This table holds calculated band gaps for 10 crystals of space group R3c that contain oxygen. The method was HSE06, and the unnamed program. Before these calculations, the structures were relaxed with PBE, which is not the method used here. Mean atomic masses follow from the formulas alone and are not part of the computed results.

```
crystal,band gap (eV),mean atomic mass (u)
MnCoO3,0.000,32.4
ScGaO3,5.296,32.5
TiRuO3,1.297,39.4
YGaO3,5.078,41.3
TiInO3,0.000,42.1
GaInO3,3.077,46.5
GdGaO3,5.039,55.0
ScBiO3,4.208,60.4
BiFeO3,3.331,62.6
RuBiO3,0.000,71.6
```

A nearly equal mean atomic mass (32.4 u for MnCoO3, 32.5 u for ScGaO3) does not bring an equal band gap here: the values are 0.000 eV and 5.296 eV. A plot of the band gap against the mean atomic mass for these crystals would show no clear trend.